The values in this table were calculated, not taken from elsewhere: effective electron mass and minimum direct gap for 6 crystals of four elements, from r2SCAN runs in VASP. The geometries came from an earlier relaxation with PBEsol. Unlike the other columns, the mean atomic mass came from the formula alone.

| crystal | mean atomic mass (u) | electron mass (mₑ) | minimum direct gap (eV) |
|---|---|---|---|
| Rb2LuAgI6 (Fm-3m) | 121.5 | 0.26 | 2.9 |
| Ba2LaTaO6 (R-3) | 69.1 | 0.81 | 4.4 |
| Lu2GaInO6 (P-6m2) | 63.0 | 0.38 | 3.2 |
| HfZn2SnO6 (R3) | 52.4 | 0.32 | 3.3 |
| Be3Cd3SeS5 (P3m1) | 50.3 | 0.28 | 2.2 |
| ScInCdO4 (R3m) | 48.0 | 0.28 | 1.7 |

Crystals with a larger minimum direct gap mostly had a larger effective electron mass as well. Rb2LuAgI6 and ScInCdO4 did not fit this. The minimum direct gap of Rb2LuAgI6 was larger (2.9 eV against 1.7 eV), but its effective electron mass was smaller, 0.26 mₑ against 0.28 mₑ. The smallest effective electron mass belonged to Rb2LuAgI6 (0.26 mₑ) and the largest effective electron mass to Ba2LaTaO6 (0.81 mₑ).